Calculations with PBE in VASP give the net spin moment per atom outside the frozen 4f shells and volume per atom of the 9 crystals of space group R-3m listed here. Unlike the other columns, the mean atomic mass is not calculated but taken from the formula of each crystal.

```json
[
  {"crystal": "Sm2Fe15Si2", "net moment per atom, without frozen 4f (μB)": 1.50, "mean atomic mass (u)": 62.9, "volume per atom (Å³)": 13.3},
  {"crystal": "TbMn2Fe", "net moment per atom, without frozen 4f (μB)": 1.04, "mean atomic mass (u)": 81.2, "volume per atom (Å³)": 15.1},
  {"crystal": "Pr2Fe2Co3Cu2", "net moment per atom, without frozen 4f (μB)": 0.85, "mean atomic mass (u)": 77.5, "volume per atom (Å³)": 15.7},
  {"crystal": "ErMn12C6", "net moment per atom, without frozen 4f (μB)": 0.52, "mean atomic mass (u)": 47.3, "volume per atom (Å³)": 9.8},
  {"crystal": "PrMg2Ni9", "net moment per atom, without frozen 4f (μB)": 0.21, "mean atomic mass (u)": 59.8, "volume per atom (Å³)": 13.6},
  {"crystal": "ErCo6Ni6B6", "net moment per atom, without frozen 4f (μB)": 0.05, "mean atomic mass (u)": 49.4, "volume per atom (Å³)": 9.9},
  {"crystal": "Pr2Ni17B3", "net moment per atom, without frozen 4f (μB)": 0.01, "mean atomic mass (u)": 59.6, "volume per atom (Å³)": 12.2},
  {"crystal": "Ho2Ga6CoSi4", "net moment per atom, without frozen 4f (μB)": 0.00, "mean atomic mass (u)": 70.7, "volume per atom (Å³)": 19.0},
  {"crystal": "Dy2Cr15Si2", "net moment per atom, without frozen 4f (μB)": 0.00, "mean atomic mass (u)": 61.1, "volume per atom (Å³)": 13.6}
]
```

Crystals with a higher mean atomic mass tend to have a larger volume per atom as well. The trend does not hold everywhere. Compared with Ho2Ga6CoSi4, TbMn2Fe has a higher mean atomic mass (81.2 u against 70.7 u), but its volume per atom is smaller (15.1 Å³ against 19.0 Å³). Taking the 3 crystals that contain silicon as a group, their mean volume per atom is 15.3 Å³. The remaining crystals average 12.7 Å³.